### Calculated density, volume per atom and density of states near the Fermi level of crystals that contain phosphorus

Calculated density, volume per atom and density of states near the Fermi level for 15 crystals that contain phosphorus are given in the table. The calculations used PBE+D3(BJ) as implemented in CP2K. The mean atomic mass follows from the formula alone and was not calculated.

<table>
<tr><th>crystal</th><th>structure</th><th>density (g/cm³)</th><th>mean atomic mass (u)</th><th>volume per atom (Å³)</th><th>DOS within 0.2 eV of the Fermi level (states/eV per atom)</th></tr>
<tr><td>MgSiAsP</td><td>R3m</td><td>2.96</td><td>39.6</td><td>22.162</td><td>0.4</td></tr>
<tr><td>SnP</td><td>WC type</td><td>5.71</td><td>74.8</td><td>21.763</td><td>0.4</td></tr>
<tr><td>P5Br2</td><td>R-3m</td><td>3.89</td><td>45.0</td><td>19.180</td><td>0.4</td></tr>
<tr><td>Sn2P</td><td>I4_1/amd</td><td>6.32</td><td>89.5</td><td>23.490</td><td>0.4</td></tr>
<tr><td>P5Cl2</td><td>R-3m</td><td>2.97</td><td>32.3</td><td>18.028</td><td>0.3</td></tr>
<tr><td>SnP</td><td>rock salt</td><td>5.80</td><td>74.8</td><td>21.425</td><td>0.3</td></tr>
<tr><td>BP</td><td>WC type</td><td>3.47</td><td>20.9</td><td>10.010</td><td>0.3</td></tr>
<tr><td>AlP3N4</td><td>Pmm2</td><td>3.39</td><td>22.0</td><td>10.782</td><td>0.3</td></tr>
<tr><td>AlSb2P3</td><td>I-4m2</td><td>4.01</td><td>60.6</td><td>25.061</td><td>0.3</td></tr>
<tr><td>As2P5Cl3</td><td>Cm</td><td>3.13</td><td>41.1</td><td>21.819</td><td>0.2</td></tr>
<tr><td>GaSb2AsP2</td><td>I-4m2</td><td>4.79</td><td>75.0</td><td>26.017</td><td>0.2</td></tr>
<tr><td>SnP</td><td>P-3m1</td><td>4.89</td><td>74.8</td><td>25.438</td><td>0.2</td></tr>
<tr><td>In2PN</td><td>R3m</td><td>5.53</td><td>68.7</td><td>20.619</td><td>0.1</td></tr>
<tr><td>In3AsPN</td><td>P3m1</td><td>5.52</td><td>77.4</td><td>23.288</td><td>0.1</td></tr>
<tr><td>Ga2SbP</td><td>R3m</td><td>4.94</td><td>73.0</td><td>24.564</td><td>0.0</td></tr>
</table>

- As a rule, though not without exceptions, a larger volume per atom goes together with a higher mean atomic mass in this table.
- Compare MgSiAsP with In2PN. The volume per atom is 22.162 Å³ for MgSiAsP and 20.619 Å³ for In2PN, so it is larger for MgSiAsP, yet the mean atomic mass of MgSiAsP, 39.6 u, is lower than the 68.7 u of In2PN.
- A comparison of AlSb2P3 with SnP (WC type) also runs against the trend. With 25.061 Å³ against 21.763 Å³, AlSb2P3 has the larger volume per atom, but its mean atomic mass of 60.6 u is lower than that of SnP (WC type), which is 74.8 u.